**The work function and density of states near the Fermi level of films that contain platinum**

For 9 films that contain platinum I calculated the work function and density of states near the Fermi level with vdW-DF-cx, using SIESTA 5.4.2, and the following table sets out the results. The crystal structures had been relaxed beforehand with a different method, PBEsol.

| crystal | crystal structure | film | work function (eV) | DOS within 0.2 eV of the Fermi level (states/eV per atom) |
|---|---|---|---|---|
| PtSi(001) | Pnma | 11.9 Å | 4.729 | 0.28 |
| Pd5PtGe3(010) | Amm2 | 11.5 Å | 4.612 | 0.29 |
| PdPtSi2(010) | P2_1/m | 5.3 Å | 4.701 | 0.39 |
| Zn2NiPt(110) | Pmmm | 6.4 Å | 4.652 | 0.49 |
| Ti2Pt3Ir3(111) | – | 9 Å, Ir at the surface | 5.118 | 0.86 |
| FePt3(111) | Cu3Au type | 6.7 Å | 5.498 | 1.03 |
| VPt3(100) | I4/mmm | 3.8 Å | 5.330 | 1.16 |
| NiPt(11-20) | WC type | 8.0 Å | 5.003 | 1.65 |
| Ni2Pt(001) | P2/m | 6.3 Å | 5.359 | 1.73 |

At one end of the range in work function stands FePt3(111) with 5.498 eV, at the other Pd5PtGe3(010) with 4.612 eV. If I compare two crystals from the table, the one with the larger work function more often than not has the higher density of states near the Fermi level. I would point to PtSi(001) and Zn2NiPt(110) as a case that goes against this. Although PtSi(001) has the larger work function (4.729 eV, compared with 4.652 eV), its density of states near the Fermi level (0.28 states/eV per atom) is lower than that of Zn2NiPt(110) (0.49 states/eV per atom).